For each of 18 point defects in crystals that contain nitrogen, the table shows the density of states near the Fermi level and defect formation energy. These figures were computed with PBE, using GPAW 26.7.0.

```
crystal    crystal structure                                                               defect  DOS within 0.4 eV of the Fermi level (states/eV per atom)  defect formation energy (eV)
Zr4HfC2N3               R-3m                                    Hf interstitial, cell of 31 atoms                                                       0.29                          8.93
HfTi4C2N3                 Cm                           Ti vacancy (site 1 of 4), cell of 29 atoms                                                       0.26                          4.73
TaNb4N5                P-6m2                            N vacancy (site 3 of 3), cell of 39 atoms                                                       0.24                          4.42
TiN                   I4/mmm  Ti vacancy, +3% biaxial strain in the (001) plane, cell of 31 atoms                                                       0.45                          3.49
Ta2Nb2CN3               P3m1                            N vacancy (site 1 of 3), cell of 31 atoms                                                       0.36                          2.87
ZrHfTiN3                P3m1                  N vacancy (next to 3 Ti and 3 Zr), cell of 23 atoms                                                       0.38                          2.78
TaMoCN                  P3m1                                          N vacancy, cell of 35 atoms                                                       0.39                          2.74
Zr3TiN4                 Pmmm                                         Ti vacancy, cell of 31 atoms                                                       0.37                          2.69
ZrTiN2                  R-3m                                          N vacancy, cell of 27 atoms                                                       0.41                          2.68
Ti3CN2                 P-3m1                                          N vacancy, cell of 23 atoms                                                       0.38                          2.47
HfTiN2                  Cmmm                           Ti vacancy (site 1 of 2), cell of 23 atoms                                                       0.33                          2.16
TaMoN                 P4/nmm                                     B interstitial, cell of 25 atoms                                                       0.32                          1.94
Zr4CN3                  R-3m                                          C vacancy, cell of 31 atoms                                                       0.31                          1.74
TaN                    P-62m                           Ta vacancy (6-fold site), cell of 35 atoms                                                       0.20                          1.27
Ta6CN2                 P-31m                                    C-on-N antisite, cell of 27 atoms                                                       0.33                          0.85
HfTiN                 Pmn2_1                                  Ti-on-Hf antisite, cell of 24 atoms                                                       0.51                         -0.12
ZrN                NiAs type                                          N vacancy, cell of 35 atoms                                                       0.30                         -0.23
TaNbVN3                 P3m1                                   Ta-on-V antisite, cell of 24 atoms                                                       0.13                         -0.28
```

Knowing the defect formation energy of a crystal here says little about its density of states near the Fermi level.